Results for point defects in crystals that contain silicon: outward shift of the neighbours, maximum shift of a host atom and defect formation energy

I ran PBEsol calculations in GPAW 26.7.0 for 16 point defects in crystals that contain silicon, and the table gives the resulting outward shift of the neighbours, maximum shift of a host atom and defect formation energy.

```
crystal    crystal structure                                                                         defect  mean outward shift of neighbours (Å)  max. shift of a host atom (Å)  defect formation energy (eV)
Si5GeN8                   Pm                                     Si vacancy (site 1 of 5), cell of 27 atoms                                   0.1                          0.163                          11.8
TiSi3C4                 Pmm2                                                   Ti vacancy, cell of 31 atoms                                  -0.2                          0.881                           6.4
SiSnC2                  P3m1                                     Sn vacancy (site 2 of 2), cell of 31 atoms                                   0.1                          0.077                           5.8
SiC                 wurtzite  Si-on-C antisite, −0.75% biaxial strain in the (0001) plane, cell of 36 atoms                                   0.3                          0.279                           5.0
Si7SnC8                   Cm                                      C vacancy (site 5 of 8), cell of 31 atoms                                   0.1                          0.089                           4.1
Si3Ge2                   R3m                                     Si vacancy (site 3 of 6), cell of 29 atoms                                  -0.5                          1.685                           3.3
MoSi2                 P6_222                                                   Mo vacancy, cell of 26 atoms                                  -0.1                          0.116                           3.2
Si                      C2/m                                     Si vacancy (site 1 of 4), cell of 31 atoms                                  -0.3                          0.609                           2.8
SiGe                    Imm2                                     Si vacancy (site 5 of 5), cell of 31 atoms                                  -0.3                          0.428                           2.7
Si2Ge                     Cm                                     Si vacancy (site 6 of 8), cell of 23 atoms                                  -0.2                          0.360                           2.6
BeCo2Si              Heusler                                                   Be vacancy, cell of 31 atoms                                   0.0                          0.022                           1.3
Si7Sn2C                   Cm                               C-on-Sn antisite (site 1 of 2), cell of 30 atoms                                  -0.5                          0.575                           0.9
SiGe3                   P3m1                              Si-on-Ge antisite (site 3 of 6), cell of 32 atoms                                   0.0                          0.042                           0.0
Si2GeSnC2               P3m1                                             C-on-Ge antisite, cell of 24 atoms                                  -0.3                          0.281                          -0.1
Si5Ge3Sn2                 Cm                    Si-on-Sn antisite (next to 2 Ge and 2 Si), cell of 30 atoms                                  -0.2                          0.182                          -0.1
SiGe5N8                  I-4                              Si-on-Ge antisite (site 2 of 2), cell of 28 atoms                                  -0.1                          0.098                          -2.4
```

In terms of maximum shift of a host atom, the Si vacancy in Si3Ge2 was at the top with 1.685 Å and the Be vacancy in BeCo2Si at the bottom with 0.022 Å. There was a general tendency for a larger outward shift of the neighbours to go with a smaller maximum shift of a host atom. The Si-on-C antisite in SiC and the Be vacancy in BeCo2Si did not fit this. The outward shift of the neighbours of the Si-on-C antisite in SiC was larger (0.3 Å against 0.0 Å), but its maximum shift of a host atom was larger, 0.279 Å against 0.022 Å. The defects were neutral, and their energies were for atoms exchanged with the pure elements.